# Crystals of space group Pbcn: mean nearest-neighbour distance, effective electron mass and lattice parameter c

The table below lists mean nearest-neighbour distance, effective electron mass and lattice parameter c for 15 crystals of space group Pbcn, calculated with PBE in VASP 6.6.1.

```
crystal  mean nearest-neighbour distance (Å)  electron mass (mₑ)   c (Å)
SiO2                                    1.78               0.394  4.5278
TaAlO4                                  1.90               0.910  4.8053
MgH2                                    1.91               0.522  4.9191
Al2O3                                   1.88               0.355  4.9857
ScTaO4                                  1.99               0.981  5.0619
MgF2                                    1.99               0.523  5.1094
Ga2O3                                   1.97               0.191  5.1915
YTaO4                                   2.00               1.060  5.2178
ZnF2                                    2.03               0.423  5.2466
ZrO2                                    2.06               1.447  5.2748
SnO2                                    2.07               0.156  5.3116
Sc2O3                                   2.08               1.470  5.5210
In2O3                                   2.17               0.124  5.6850
CdF2                                    2.24               0.422  5.7575
Y2O3                                    2.24               1.218  5.9027
```

Lattice parameter c generally follows mean nearest-neighbour distance: crystals whose mean nearest-neighbour distance is larger mostly have a larger lattice parameter c. The tendency does not hold for ScTaO4 and Ga2O3. With mean nearest-neighbour distance values of 1.99 Å and 1.97 Å, the lattice parameter c of ScTaO4 is smaller: 5.0619 Å against 5.1915 Å.